### Results: densities of states near the Fermi level of crystals that contain sulfur

The values of densities of states near the Fermi level shown here for 6 crystals that contain sulfur come from PBEsol calculations carried out in PySCF. For the structures, we used geometries relaxed with PBE. The mean atomic mass is not a calculated result. It follows directly from the chemical formula.

```
crystal            DOS within 0.2 eV of the Fermi level (states/eV per atom)  mean atomic mass (u)
TiS (zinc blende)                                                       1.32                    40
NdS (rock salt)                                                         1.59                    88
CaRuSO2 (P4/mmm)                                                        0.53                    41
TiS (NiAs type)                                                         0.61                    40
FeBiAsS (P4/nmm)                                                        0.56                    93
FeSbAsS (P4/nmm)                                                        0.62                    71
```

Set against each other, the density of states near the Fermi level and the mean atomic mass of these crystals show no clear connection.